### Crystals that contain indium: maximum zone-centre phonon frequency without LO shift, volume per atom and estimated Vickers hardness

This table covers 12 crystals that contain indium. Their maximum zone-centre phonon frequency without LO shift, volume per atom and estimated Vickers hardness were calculated in MACE 0.3.16 at the MACE-MPA-0 level.

| crystal | structure | max. phonon at Γ, no LO shift (cm⁻¹) | volume per atom (Å³) | estimated Vickers hardness (GPa) |
|---|---|---|---|---|
| Al2Ga3InN6 | Cm | 730 | 11.98 | 14.7 |
| Al3In2As4N | Cm | 615 | 22.59 | 4.4 |
| Al2In5Sb7 | R3m | 285 | 34.25 | 2.8 |
| AlGaInSb3 | P3m1 | 285 | 31.82 | 3.3 |
| GaIn5SbAs5 | P3m1 | 227 | 29.73 | 3.2 |
| GaIn2As2P | Cm | 323 | 26.63 | 3.9 |
| AlGa2In3P6 | Cm | 402 | 23.70 | 5.5 |
| In3SbP2 | P3m1 | 312 | 29.60 | 3.1 |
| In4Sb3P | P-43m | 271 | 33.54 | 2.7 |
| AlGaInSb3 | Cm | 286 | 31.76 | 3.4 |
| GaIn5Sb3As3 | Cm | 204 | 31.88 | 2.9 |
| GaIn2As2P | I-4m2 | 305 | 26.71 | 3.9 |

Crystals with a higher estimated Vickers hardness tend to have a smaller volume per atom. Compare AlGaInSb3 (P3m1) and In3SbP2: AlGaInSb3 (P3m1) has the higher estimated Vickers hardness, 3.3 GPa against 3.1 GPa, yet its volume per atom of 31.82 Å³ is larger than the 29.60 Å³ found for In3SbP2. In this set, the estimated Vickers hardness is highest for Al2Ga3InN6 (14.7 GPa) and lowest for In4Sb3P (2.7 GPa). Mean estimated Vickers hardness: 3.1 GPa for the 7 crystals that contain antimony, 6.5 GPa for the others.